Results for crystals of four elements, shear modulus, bulk modulus and Poisson's ratio

For 9 crystals of four elements I computed the shear modulus, bulk modulus and Poisson's ratio with PET-OMat-S in UPET 0.3.1, and the results are collected in the table below.

```json
[
  {"crystal": "ZrInAuPd", "structure": "P4mm", "shear modulus (GPa)": 21, "bulk modulus (GPa)": 88.7, "Poisson's ratio": 0.389},
  {"crystal": "Mn5HgTe4Se2", "structure": "P3m1", "shear modulus (GPa)": 11, "bulk modulus (GPa)": 35.0, "Poisson's ratio": 0.363},
  {"crystal": "Nb2CoNi2Si4", "structure": "P3m1", "shear modulus (GPa)": 51, "bulk modulus (GPa)": 154.9, "Poisson's ratio": 0.352},
  {"crystal": "Cs2Li2Br3Cl", "structure": "P4mm", "shear modulus (GPa)": 6, "bulk modulus (GPa)": 14.2, "Poisson's ratio": 0.327},
  {"crystal": "La2MnFeO6", "structure": "Fm-3m", "shear modulus (GPa)": 54, "bulk modulus (GPa)": 113.2, "Poisson's ratio": 0.295},
  {"crystal": "Ga3BSbP3", "structure": "P3m1", "shear modulus (GPa)": 35, "bulk modulus (GPa)": 73.8, "Poisson's ratio": 0.293},
  {"crystal": "KHf2BiO6", "structure": "Amm2", "shear modulus (GPa)": 70, "bulk modulus (GPa)": 136.2, "Poisson's ratio": 0.280},
  {"crystal": "ZrTi2CrC4", "structure": "C2/m", "shear modulus (GPa)": 146, "bulk modulus (GPa)": 227.1, "Poisson's ratio": 0.236},
  {"crystal": "HfTiNb2C4", "structure": "R3m", "shear modulus (GPa)": 169, "bulk modulus (GPa)": 258.6, "Poisson's ratio": 0.232}
]
```

On the whole, a higher shear modulus goes along with a lower Poisson's ratio in this set. This does not hold for ZrInAuPd and Cs2Li2Br3Cl: the shear modulus of ZrInAuPd is higher (21 GPa compared with 6 GPa), but its Poisson's ratio is higher, 0.389 against 0.327. The Poisson's ratio spans from 0.232 for HfTiNb2C4 up to 0.389 for ZrInAuPd.

These results do not show whether each crystal can be made in practice, and some of them exist only on paper.